For 6 crystals of space group Fd-3m we have calculated the minimum direct gaps with LDA, using PySCF, and the results are collected in the following table. A word on the structures: they were relaxed with PBE before the calculations reported here. Unlike the other columns, the mean atomic mass is not calculated but follows from the formula alone.

| crystal | mean atomic mass (u) | minimum direct gap (eV) |
|---|---|---|
| GeO2 | 35 | 2.461 |
| TiO2 | 27 | 3.129 |
| CO2 | 15 | 4.494 |
| SnO2 | 50 | 1.047 |
| SnSe2 | 92 | 0.377 |
| SiO2 | 20 | 5.936 |

The largest minimum direct gap in the table belongs to SiO2 (5.936 eV), the smallest to SnSe2 (0.377 eV). A larger minimum direct gap mostly goes together with a lower mean atomic mass in this table, although some crystals depart from this. Compare SiO2 with CO2. The minimum direct gap is 5.936 eV for SiO2 and 4.494 eV for CO2, so that of SiO2 is larger. Even so, the mean atomic mass of SiO2, 20 u, is higher than that of CO2, 15 u. Consider the series CO2 4.494 eV, SiO2 5.936 eV, GeO2 2.461 eV, SnO2 1.047 eV. One element is replaced by the next one down its group, but the minimum direct gap does not change in one direction throughout.